# Calculated density, mean nearest-neighbour distance and formation energy for crystals that contain germanium

The table holds the density, mean nearest-neighbour distance and formation energy of 12 crystals that contain germanium. All values are my own calculations with SevenNet-0, run in SevenNet.

| crystal | structure | density (g/cm³) | mean nearest-neighbour distance (Å) | formation energy (eV/atom) |
|---|---|---|---|---|
| GeSn4Pb7 | Cm | 6.92 | 2.90 | 0.1957 |
| SiGe2Sn | P3m1 | 4.74 | 2.52 | 0.0538 |
| Pd2SiGe | P2_1/m | 8.26 | 2.49 | -0.5056 |
| Co4Si3Ge | R3 | 7.25 | 2.34 | -0.5179 |
| Si6Ge3Sn2C | Cm | 4.20 | 2.29 | 0.2128 |
| SnGeSiC | P3m1 | 5.12 | 2.09 | 0.4100 |
| Mn6GeSnC2 | P4/mmm | 7.93 | 2.06 | -0.1210 |
| MgCdGeSnO6 | R3 | 6.19 | 1.99 | -1.7387 |
| HfGeO4 | P-4m2 | 8.04 | 1.96 | -2.3773 |
| MgGeSnO5 | Amm2 | 4.98 | 1.96 | -1.8986 |
| Mg2SiGeO6 | R3 | 4.25 | 1.87 | -2.4353 |
| In2SiGeO7 | Pm | 5.26 | 1.77 | -1.9033 |

On the whole, the formation energy is higher where the mean nearest-neighbour distance is larger. An exception I find is SiGe2Sn, whose mean nearest-neighbour distance (2.52 Å) is larger than that of SnGeSiC (2.09 Å) while its formation energy (0.0538 eV/atom) is lower than that of SnGeSiC (0.4100 eV/atom). Another case that does not fit is Pd2SiGe compared with Si6Ge3Sn2C. The mean nearest-neighbour distance of Pd2SiGe is larger (2.49 Å for Pd2SiGe, 2.29 Å for Si6Ge3Sn2C), while its formation energy is lower (-0.5056 eV/atom for Pd2SiGe, 0.2128 eV/atom for Si6Ge3Sn2C).